Computed ionisation energy and electron affinity for films that contain silicon

You'll find 15 films that contain silicon listed below together with their ionisation energy and electron affinity, each calculated with SCAN using VASP 6.6.1. For the geometries, I used structures that had been relaxed with PBEsol beforehand.

```
crystal         crystal structure              film  ionisation energy (eV)  electron affinity (eV)
SiGeO4(110)                I4_1md             8.6 Å                     8.9                    5.33
Mg2Si(110)           antifluorite             6.7 Å                     4.2                    4.07
SiC(10-10)               wurtzite  16.0 Å, H-capped                     5.1                    2.23
SiGeSn2O8(100)               Cmm2             9.6 Å                     7.3                    6.06
SiO2(100)                P4_12_12            10.0 Å                     7.8                    5.11
Si5Ge(100)                   Imm2   7.8 Å, H-capped                     4.9                    3.47
SiGe(10-10)              wurtzite  16.9 Å, H-capped                     4.5                    3.63
Si2GeN4(100)               P2_1/m            13.5 Å                     7.1                    5.70
ZrSiC2(11-20)                 R3m             9.9 Å                     3.7                    2.69
ZrPtSi(110)          half-Heusler            10.7 Å                     3.9                    3.82
Si3N4(0001)                P6_3/m             4.4 Å                     6.1                    4.54
HfSiO4(010)                  Cmmm            13.0 Å                     7.6                    5.64
Si3Sn(010)                   Fmm2  19.2 Å, H-capped                     4.4                    3.86
SrSiN2(010)                P2_1/c            10.9 Å                     3.8                    1.26
CdSiN2(11-20)                 R3m             9.4 Å                     5.1                    4.58
```

- Of all the crystals here, SiGeO4(110) has the highest ionisation energy (8.9 eV) and ZrSiC2(11-20) the lowest (3.7 eV).
- The table suggests that the electron affinity tends to be larger in crystals whose ionisation energy is higher, at least as a rule.
- Take SiC(10-10) and Mg2Si(110), which do not fit: the ionisation energy of SiC(10-10) is higher (5.1 eV, against 4.2 eV for Mg2Si(110)), whilst its electron affinity is smaller (2.23 eV, against 4.07 eV).